I ran PBEsol calculations in VASP 6.6.1 for 7 crystals that contain calcium, and the table below gives the heat capacity at 300 K, electronic permittivity and elastic constant C12 that came out of them.

| crystal | structure | isobaric heat capacity at 300 K (J/(K·mol of atoms)) | electronic relative permittivity | C12 (GPa) |
|---|---|---|---|---|
| CsCaF3 | cubic perovskite | 23.3 | 2.398 | 26 |
| CaSb2O6 | P-31m | 18.6 | 3.610 | 115 |
| CaMoO4 | I4_1/a | 19.2 | 4.082 | 65 |
| Ba2CaWO6 | I4/m | 20.8 | 4.585 | 85 |
| CaSe | rock salt | 24.2 | 5.841 | 19 |
| CaAgTeF | P4/nmm | 24.6 | 7.314 | 42 |
| CaMg2As2 | P-3m1 | 23.6 | 9.152 | 36 |

The heat capacity at 300 K follows the electronic permittivity fairly well, in the sense that crystals whose electronic permittivity is higher mostly have a higher heat capacity at 300 K too. Not every pair fits, though. CaMoO4 has an electronic permittivity of 4.082 and CsCaF3 one of 2.398, so CaMoO4 is the one with the higher electronic permittivity, and still its heat capacity at 300 K of 19.2 J/(K·mol of atoms) is lower than the 23.3 J/(K·mol of atoms) of CsCaF3. The 3 crystals that contain oxygen have a mean electronic permittivity of 4.092, while the others average 6.176.